## Table of volume per atom and density for crystals of space group I4/mcm

The volume per atom and density in the following table are calculated values. They were obtained with PBE in VASP for 15 crystals of space group I4/mcm. The mean atomic mass follows from the formula of each crystal, so it is not a calculated result.

```
crystal	mean atomic mass (u)	volume per atom (Å³)	density (g/cm³)
Pt2Te	172.59	19.9	14.4
EuTe2	135.72	32.8	6.9
W2Si	131.92	14.7	14.9
W2B	126.16	12.4	16.8
GaBiSe3	103.12	24.8	6.9
Li2Hg	71.49	20.3	5.8
Be2Pt	71.03	13.2	8.9
LiAuS2	67.01	18.4	6.1
Rb2Mg	65.08	59.8	1.8
Ni2Ge	63.34	12.7	8.3
KSiSe3	60.82	24.8	4.1
CsScCl3	56.84	28.0	3.4
CdSi2	56.19	19.7	4.7
P	30.97	20.7	2.5
VN2	26.32	7.7	5.7
```

Of all crystals in the table, W2B has the highest density (16.8 g/cm³), and Rb2Mg has the lowest density (1.8 g/cm³). If you compare the density and the mean atomic mass column, you will see that a higher density mostly goes with a higher mean atomic mass.

VN2 and Rb2Mg go against this tendency. The density is 5.7 g/cm³ for VN2 and 1.8 g/cm³ for Rb2Mg, so it is higher for VN2, but the mean atomic mass of VN2 is lower: 26.32 u compared with 65.08 u. Although the atoms of Rb2Mg are heavier than those of VN2, they occupy more space (59.8 Å³ per atom against 7.7 Å³). Since density is mean atomic mass over volume per atom, this explains why Rb2Mg has the lower density. Ni2Ge is another exception. Its density of 8.3 g/cm³ is higher than the value of 5.8 g/cm³ for Li2Hg, yet its mean atomic mass, 63.34 u, is lower than that of Li2Hg (71.49 u). Li2Hg is less dense than Ni2Ge although its atoms are heavier. The reason is that they take up more room, 20.3 Å³ per atom against 12.7 Å³, and density is the mean atomic mass divided by the volume per atom.